# Lattice parameter a and maximum zone-centre phonon frequency without LO shift computed for crystals of space group P-3m1 that contain nitrogen

This file covers 12 crystals of space group P-3m1 that contain nitrogen. Their lattice parameter a and maximum zone-centre phonon frequency without LO shift are results of calculations with PBEsol in the unnamed plane-wave code, not measured values.

| crystal | a (Å) | max. phonon at Γ, no LO shift (cm⁻¹) |
|---|---|---|
| Hf2SiN4 | 3.4994 | 1232.11 |
| Li2SnN2 | 3.2567 | 572.54 |
| Zr8Mo4CN3 | 3.1416 | 551.60 |
| Hf8Mo4CN3 | 3.1091 | 563.10 |
| ZrTi2N3 | 3.0600 | 590.22 |
| Nb4Al2CN | 3.0526 | 659.81 |
| Hf3Mo3C2N4 | 3.0393 | 638.83 |
| ZrWN2 | 2.9184 | 555.82 |
| Ti8Mo4CN3 | 2.8978 | 653.89 |
| NbMoN2 | 2.8669 | 611.03 |
| Al2W4CN | 2.8665 | 743.69 |
| MnCu2N2 | 2.8544 | 570.74 |

The lattice parameter a does not follow the maximum zone-centre phonon frequency without LO shift in any evident way within this set. The series Ti8Mo4CN3 2.8978 Å, Zr8Mo4CN3 3.1416 Å, Hf8Mo4CN3 3.1091 Å shows the lattice parameter a rising at some steps and falling at others.

Within the table, the lattice parameter a is largest for Hf2SiN4, at 3.4994 Å, and smallest for MnCu2N2, at 2.8544 Å. Separating the 3 crystals that contain hafnium from the others gives mean values of the lattice parameter a of 3.2159 Å and 2.9905 Å, respectively.